## Calculated density of states near the Fermi level, volume per atom and formation energy for crystals that contain platinum

Here we collect 6 crystals that contain platinum and list their density of states near the Fermi level, volume per atom and formation energy. All values were calculated with PBEsol, using CP2K 2026.2.

```
crystal         structure  DOS within 0.2 eV of the Fermi level (states/eV per atom)  volume per atom (Å³)  formation energy (eV/atom)
NiPtSi2            Pmc2_1                                                       0.23                  13.4                      -0.652
PdPt2IrSi4             Pm                                                       0.24                  14.7                      -0.725
CoPt3Si2Ge2            Pm                                                       0.29                  14.8                      -0.550
PtSiGe       half-Heusler                                                       0.43                  17.1                      -0.032
Hf3Pt4Si               Pm                                                       0.47                  17.5                      -1.053
YNbPt2               Amm2                                                       0.63                  18.9                      -0.766
```

The volume per atom runs from 13.4 Å³ for NiPtSi2 up to 18.9 Å³ for YNbPt2. Sorted by volume per atom, the crystals already stand in order of density of states near the Fermi level as well, with no exceptions.